This table records the elastic constant C12, maximum zone-centre phonon frequency without LO shift and mean nearest-neighbour distance calculated for 8 crystals that contain yttrium. UPET was used with PET-OMAD-S throughout.

```
crystal            C12 (GPa)  max. phonon at Γ, no LO shift (cm⁻¹)  mean nearest-neighbour distance (Å)
Y2Sc2BN5 (I4/mmm)         58                               1155.93                               1.9382
Y2Sc3N5 (R-3m)            94                                617.10                               2.2955
LaYO3 (P-6m2)             86                                593.62                               2.3146
Rb3Y2P3 (R-3m)            24                                384.88                               2.9644
YSc3Sb4 (R-3m)            36                                231.10                               2.9258
YPt2Sn (Heusler)         124                                173.62                               2.9124
YIn3 (Cu3Au type)         43                                163.48                               3.2265
NaYBi6 (P4/mmm)           44                                135.69                               3.4480
```

The largest mean nearest-neighbour distance in the table, 3.4480 Å, was found for NaYBi6. The smallest, 1.9382 Å, was found for Y2Sc2BN5. Where the maximum zone-centre phonon frequency without LO shift was higher, the mean nearest-neighbour distance was usually smaller. Rb3Y2P3 and YPt2Sn went against this. With a maximum zone-centre phonon frequency without LO shift of 384.88 cm⁻¹, Rb3Y2P3 exceeded YPt2Sn, at 173.62 cm⁻¹, yet the mean nearest-neighbour distance of Rb3Y2P3 was 2.9644 Å and thus larger than the 2.9124 Å of YPt2Sn.